### Computed densities of states near the Fermi level across crystals of four elements

We calculated the densities of states near the Fermi level for 11 crystals of four elements using PBE in CP2K, and the results are gathered in the table. The crystal structures were relaxed beforehand with r2SCAN, a different method from the one used for the values here. Unlike the other columns, the mean atomic mass comes from the formula alone and needs no calculation.

```
crystal	structure	mean atomic mass (u)	DOS within 0.2 eV of the Fermi level (states/eV per atom)
Ti2MoCN2	I4mm	38.62	0.436
Ba2TiNbO6	P4/mmm	51.14	0.225
Ti2WMoC4	C2/m	52.95	0.334
HfTi2NbSi4	Pmmm	59.93	0.570
TiNb3Mo2C3	P3m1	61.61	0.535
Zr2NbWC4	C2/m	63.40	0.333
TiTa2NbC4	Cmmm	68.84	0.338
HfNb3Mo2C3	P3m1	76.13	0.496
ZrHf2CN2	P-3m1	81.37	0.268
Hf2MoCN2	P-3m1	82.16	0.373
InCu3PdBi	P-6m2	103.48	0.318
```

The density of states near the Fermi level spans a range from 0.225 states/eV per atom for Ba2TiNbO6 up to 0.570 states/eV per atom for HfTi2NbSi4, which mark the lowest and highest values in the set. There is no clear trend linking the mean atomic mass to the density of states near the Fermi level in this set.